### Crystals of three elements, elastic constant C13, shear modulus and Debye temperature

Here are calculated elastic constant C13, shear modulus and Debye temperature for 14 crystals of three elements. The calculations were done with PET-OMat-S in UPET. I took the mean atomic mass straight from the formula, not from the calculations.

```
crystal   structure  C13 (GPa)  shear modulus (GPa)  mean atomic mass (u)  elastic Debye temperature (K)
BaCrSb2      I4/mmm      26.39                 18.6                108.21                            189
FeAgPd6      P4/mmm     126.13                 49.5                100.28                            287
V4SeS7          R3m      25.61                 24.6                 42.26                            317
HgCdTe2        P3m1      17.75                 13.1                142.05                            143
Cs6ZnSe4     P6_3mc      10.58                  7.5                107.16                            127
LiAlGe       P4/nmm      17.94                 19.9                 35.52                            313
MnCuPt         P3m1     101.74                 51.2                104.52                            282
Co2NiRu        P3m1     121.30                 99.8                 69.41                            466
NbRu6Mo      P4/mmm     216.70                126.7                 99.41                            455
Zr2VN3        P-3m1     174.75                125.2                 45.90                            634
SrCaS2       P4/mmm      18.95                 35.1                 47.95                            376
MnNiP2        P-3m1      53.34                 75.5                 43.89                            515
ZnPbTe2        R-3m      33.86                 10.1                131.94                            127
Ge2PbC3        P3m1      53.92                 94.8                 64.75                            482
```

Elastic constant C13 ranges from 10.58 GPa for Cs6ZnSe4 up to 216.70 GPa for NbRu6Mo. As a rule, the higher the shear modulus, the higher the elastic constant C13, although the trend is not strict.

One case against the trend: for LiAlGe the shear modulus is 19.9 GPa and the elastic constant C13 is 17.94 GPa, for ZnPbTe2 the shear modulus is 10.1 GPa and the elastic constant C13 is 33.86 GPa. The higher shear modulus here comes with the lower elastic constant C13. Ge2PbC3 and FeAgPd6 likewise do not fit. Of the two, Ge2PbC3 has the higher shear modulus, 94.8 GPa as opposed to 49.5 GPa, yet I get an elastic constant C13 of 53.92 GPa for Ge2PbC3, which is lower than the 126.13 GPa of FeAgPd6.